## Calculated change in volume per atom and substitution energy of point defects in crystals that contain boron

Calculations with rev-vdW-DF2 in VASP 6.6.1 gave the change in volume per atom and substitution energy of the 7 point defects in crystals that contain boron in this table.

| crystal | crystal structure | defect | change in volume (%) | substitution energy (eV) |
|---|---|---|---|---|
| BSbN2 | P-3m1 | O-doped, cell of 32 atoms | -1.3 | -3.00 |
| AlBN2 | Cm | O-doped, cell of 32 atoms | -0.1 | -0.18 |
| BAs | P6_3/mmc | C-doped, cell of 48 atoms | -0.6 | 0.34 |
| BP | P6_3/mmc | C-doped, cell of 36 atoms | -1.2 | 1.42 |
| GaBP2 | R3m | Cd-doped, cell of 28 atoms | 1.0 | 1.76 |
| BN | P-6m2 | Be-doped, cell of 36 atoms | 0.8 | 3.18 |
| AlB3N4 | Pm | Ge-doped, cell of 32 atoms | 3.0 | 4.09 |

As a tendency, the substitution energy is higher where the change in volume per atom is larger. The tendency does not hold for O-doped AlBN2 against C-doped BP. With a change in volume per atom of -0.1 % against -1.2 %, O-doped AlBN2 still has a substitution energy of -0.18 eV, which is lower than the 1.42 eV of C-doped BP. Ge-doped AlB3N4 has the largest change in volume per atom in the table, 3.0 %. O-doped BSbN2 has the smallest change in volume per atom, -1.3 %.